For 14 crystals that contain carbon, r2SCAN calculations in VASP yield the mean nearest-neighbour distance, formation energy and density shown in the table. Unlike the other columns, the mean atomic mass follows from the formula rather than from the calculations.

| crystal | mean nearest-neighbour distance (Å) | formation energy (eV/atom) | mean atomic mass (u) | density (g/cm³) |
|---|---|---|---|---|
| Si6GeC5 (Pmm2) | 1.9297 | −0.08 | 25.1 | 3.59 |
| Ge3C2S2 (P3) | 1.9723 | 0.39 | 43.7 | 3.72 |
| Si3GeSn2C4 (R3m) | 2.0100 | 0.43 | 44.2 | 5.06 |
| Ti2WSiC4 (P3m1) | 1.9628 | −0.08 | 44.5 | 5.97 |
| Nb5SiC6 (P31m) | 2.0299 | −0.35 | 47.1 | 6.17 |
| HfTi5C2N2 (C2) | 2.1123 | −1.21 | 47.0 | 6.48 |
| VRuCN (P6_3mc) | 1.9934 | −0.19 | 44.5 | 7.73 |
| TaNbSiC (Pmm2) | 2.3665 | −0.20 | 78.5 | 8.92 |
| Hf4Ti4C5 (C2/m) | 2.1731 | −0.88 | 74.3 | 8.97 |
| Ta3Nb5C8 (P3m1) | 2.2686 | −0.27 | 69.0 | 9.89 |
| Hf3Nb3C4 (P3m1) | 2.2028 | −0.69 | 86.2 | 10.05 |
| HfMoCN (P-6) | 2.0968 | −0.78 | 75.1 | 10.50 |
| NbW2C3 (P6_3/mmc) | 2.0996 | −0.14 | 82.8 | 11.08 |
| Hf3Nb2C2N3 (Imm2) | 2.2436 | −1.41 | 78.7 | 11.37 |

A higher density usually goes with a lower formation energy in this set. The trend fails for NbW2C3 against HfTi5C2N2: NbW2C3 leads in density (11.08 g/cm³ against 6.48 g/cm³), but its formation energy is higher (−0.14 eV/atom against −1.21 eV/atom).

At 0.43 eV/atom, the formation energy of Si3GeSn2C4 is the highest in the set. Hf3Nb2C2N3 has the lowest, −1.41 eV/atom. Splitting the table, the 5 crystals that contain hafnium give a mean formation energy of −0.99 eV/atom, the remaining ones −0.05 eV/atom.